**Survey of lattice parameter a and formation energy in crystals of space group P4/nbm**

Using VASP with PBE, we computed the lattice parameter a and formation energy for a set of 19 crystals of space group P4/nbm, listed in the table that follows. The mean atomic mass listed for each crystal is fixed by its formula and is not an outcome of the calculations.

| crystal | mean atomic mass (u) | a (Å) | formation energy (eV/atom) |
|---|---|---|---|
| HfTiO4 | 48.4 | 5.090 | −3.263 |
| ZrNbO4 | 41.4 | 5.156 | −2.884 |
| LaAl2BiO6 | 49.8 | 5.376 | −2.683 |
| BaSn2PbO6 | 67.8 | 5.852 | −1.768 |
| HoCo2S4 | 58.7 | 6.871 | −1.093 |
| SnCO4 | 32.5 | 5.118 | −0.939 |
| PbCO4 | 47.2 | 5.702 | −0.771 |
| Nd2Ga12Ni | 78.9 | 6.071 | −0.404 |
| Pr2Ga12Ni | 78.5 | 6.113 | −0.400 |
| Tb2Ga12Ni | 80.9 | 6.012 | −0.368 |
| Dy2Ga12Ni | 81.4 | 6.005 | −0.359 |
| Tb2Ga12Co | 80.9 | 5.960 | −0.352 |
| Ho2Ga12Ni | 81.7 | 6.001 | −0.347 |
| Er2Ga12Ni | 82.0 | 5.994 | −0.336 |
| Hf4AlGa | 135.1 | 6.766 | −0.336 |
| Dy2Al12Ni | 47.2 | 5.893 | −0.288 |
| Tm2Al12Ni | 48.0 | 5.855 | −0.260 |
| Tb2MnAl12 | 46.4 | 5.897 | −0.194 |
| NiBi4 | 178.9 | 6.589 | 0.035 |

There is a general tendency for a higher mean atomic mass to come with a larger lattice parameter a, with some exceptions. Not every crystal fits, though. HoCo2S4 has a lattice parameter a of 6.871 Å against 5.994 Å for Er2Ga12Ni, but its mean atomic mass, at 58.7 u, is lower than the 82.0 u of Er2Ga12Ni.